The table below lists the minimum direct gap and mean nearest-neighbour distance of 12 crystals that contain hydrogen, all calculated with HSE06+D3(BJ) in the unnamed code.

```
crystal    structure  minimum direct gap (eV)  mean nearest-neighbour distance (Å)
ZnH6C2        P2_1/c                     5.69                                1.185
HgH6C2        P2_1/c                     5.39                                1.201
H3C8N2O2        P2_1                     2.16                                1.199
H3SeC4        P2_1/c                     3.30                                1.213
H3C8NOF2      P2_1/c                     1.69                                1.215
H3C4S         P2_1/c                     3.53                                1.195
H4C4NO          C2/c                     3.74                                1.114
TeH3C4        P2_1/c                     2.63                                1.239
PTeH2C8F3        P-1                     1.66                                1.355
TeH4CN2       P2_1/c                     4.23                                1.186
CdH6C2        P2_1/c                     5.02                                1.206
HSeC2           C2/c                     1.68                                1.355
```

A larger mean nearest-neighbour distance tended to go with a smaller minimum direct gap in this table. One case ran the other way: HgH6C2, with the larger mean nearest-neighbour distance (1.201 Å against 1.114 Å for H4C4NO), had a minimum direct gap of 5.39 eV, larger than the 3.74 eV of H4C4NO.

Similar mean nearest-neighbour distance did not mean similar minimum direct gap here. For H3C8N2O2 and CdH6C2 the mean nearest-neighbour distance was 1.199 Å and 1.206 Å, while the minimum direct gap was 2.16 eV and 5.02 eV. The mean nearest-neighbour distance did not follow a single direction down the group: ZnH6C2 1.185 Å, CdH6C2 1.206 Å, HgH6C2 1.201 Å.